Calculated density of states near the Fermi level and work function of films with (100) faces

The table lists the density of states near the Fermi level and work function of 19 films with (100) faces, as calculated with PBE in VASP.

| crystal | crystal structure | film | DOS within 0.2 eV of the Fermi level (states/eV per atom) | work function (eV) |
|---|---|---|---|---|
| La4BiSb(100) | I4mm | 4.7 Å | 2.0 | 2.768 |
| BaSi(100) | – | 8 Å, Ba at the surface | 0.9 | 3.086 |
| SrHfRu2Ge2(100) | Pmn2_1 | 6.6 Å | 0.5 | 3.292 |
| TiMoN(100) | I-4m2 | 4.2 Å | 0.7 | 3.704 |
| TaMo(100) | Cmmm | 9.7 Å | 1.3 | 3.869 |
| TaGa3(100) | I4/mmm | 3.8 Å | 0.8 | 3.883 |
| Ta6SiC5(100) | C2/m | 9.7 Å | 0.4 | 3.912 |
| CaCo2P2(100) | I4/mmm | 5.8 Å | 0.5 | 4.016 |
| Al5Ni(100) | C2/m | 20.0 Å | 0.4 | 4.085 |
| PdSn(100) | – | 9 Å, Sn at the surface | 0.4 | 4.260 |
| AlNi2Sb(100) | Pmn2_1 | 7.7 Å | 0.5 | 4.490 |
| MnAlGe(100) | P4/nmm | 5.8 Å | 0.8 | 4.532 |
| TiSnAs2Te2(100) | Imm2 | 7.3 Å | 0.4 | 4.571 |
| Ti2TeO3(100) | – | 9 Å, Te at the surface | 0.4 | 4.633 |
| Ni3Sb(100) | Pmmn | 8.6 Å | 1.0 | 4.670 |
| NiPdSi2(100) | P2_1 | 9.1 Å | 0.4 | 4.875 |
| Ir3Te4S2(100) | – | 10 Å, S at the surface | 0.7 | 5.277 |
| PdPt(100) | C2/m | 18.2 Å | 2.1 | 5.490 |
| PtIr(100) | C2/m | 13.5 Å | 1.4 | 5.563 |

No clear relation between the work function and the density of states near the Fermi level is apparent in this table.